### Results for crystals of space group R3m: formation energy and mean nearest-neighbour distance

Calculations with SevenNet-0, performed in SevenNet, provide the formation energy and mean nearest-neighbour distance of the 14 crystals of space group R3m tabulated below.

| crystal | formation energy (eV/atom) | mean nearest-neighbour distance (Å) |
|---|---|---|
| MgPbSeS | -0.9012 | 2.782 |
| ZrHf2TiN4 | -1.7635 | 2.214 |
| HfTiCO | -1.7956 | 2.190 |
| Al2In2As3P | -0.3657 | 2.492 |
| LiAlS2 | -1.1556 | 2.247 |
| MgZn3Se4 | -0.8477 | 2.496 |
| Si3GeO8 | -2.5022 | 1.621 |
| Ga2Sb2As3P | -0.0814 | 2.553 |
| BiAs | -0.0051 | 2.850 |
| HfSnCO | -1.1590 | 2.262 |
| MgZn4O5 | -1.7031 | 2.000 |
| AlAuSe2 | -0.4316 | 2.484 |
| Ca3BiPO8 | -2.2191 | 1.895 |
| Co2CuAg | 0.1772 | 2.494 |

Crystals with a higher formation energy tend to have a larger mean nearest-neighbour distance as well, although the relation is not strict. A counterexample is provided by Al2In2As3P and MgPbSeS. The former has the higher formation energy, -0.3657 eV/atom as opposed to -0.9012 eV/atom, but the smaller mean nearest-neighbour distance, 2.492 Å as opposed to 2.782 Å. The comparison between Co2CuAg and Ga2Sb2As3P yields an additional exception, since Co2CuAg combines the higher formation energy (0.1772 eV/atom versus -0.0814 eV/atom) with a mean nearest-neighbour distance that is smaller than that of Ga2Sb2As3P (2.494 Å versus 2.553 Å). The formation energy ranges from -2.5022 eV/atom for Si3GeO8 to 0.1772 eV/atom for Co2CuAg.